For 11 crystals of the NiAs type, the density and lattice parameter a were calculated with LDA. The calculations were run in SIESTA, and the results are collected in the table below. The column of mean atomic masses is derived from the formula, not from the calculations.

```
crystal  density (g/cm³)  mean atomic mass (u)  a (Å)
BN                 3.905                  12.4  2.470
AlN                4.111                  20.5  2.815
GaN                7.281                  41.9  2.960
CrP                5.879                  41.5  3.023
VP                 5.347                  41.0  3.068
InN                8.331                  64.4  3.245
OsSi              12.701                 109.2  3.360
NiS                6.030                  45.4  3.380
ZnPt              13.682                 130.2  3.645
HfSi               9.044                 103.3  3.649
CdS                6.115                  72.2  3.781
```

The lattice parameter a ranges from 2.470 Å for BN to 3.781 Å for CdS. The lattice parameter a and the mean atomic mass tend to increase together. The tendency does not hold for VP and GaN: VP has the larger lattice parameter a, 3.068 Å against 2.960 Å, but a lower mean atomic mass, 41.0 u against 41.9 u. A mean lattice parameter a of 2.873 Å is found for the 4 crystals that contain nitrogen. The rest of the table gives a mean of 3.415 Å. In the sequence BN 2.470 Å, AlN 2.815 Å, GaN 2.960 Å, InN 3.245 Å, each replacement down the group raises the lattice parameter a. With lattice parameters a of 3.360 Å and 3.380 Å, OsSi and NiS are close in lattice parameter a. In mean atomic mass they are far apart, at 109.2 u and 45.4 u.